Calculations with r2SCANh in VASP 6.6.1 supplied the band gap and mean nearest-neighbour distance shown here for 6 crystals that contain silver.

| crystal | structure | band gap (eV) | mean nearest-neighbour distance (Å) |
|---|---|---|---|
| In2AgAsSe2 | I-4m2 | 0.591 | 2.626 |
| Sc2AgAsSe2 | I-4m2 | 1.864 | 2.600 |
| NaGa2AgSe4 | I-4 | 2.122 | 2.490 |
| GaAgSe2 | I-42d | 1.432 | 2.475 |
| AgBS2 | I-42d | 2.959 | 2.098 |
| LiAgB2S4 | I-4 | 2.963 | 2.077 |

Values of band gap range from 0.591 eV for In2AgAsSe2 up to 2.963 eV for LiAgB2S4. In general, a larger mean nearest-neighbour distance goes with a smaller band gap in this table. Sc2AgAsSe2 and GaAgSe2 run against this tendency: Sc2AgAsSe2 has the larger mean nearest-neighbour distance of the two (2.600 Å against 2.475 Å), yet its band gap is larger (1.864 eV against 1.432 eV).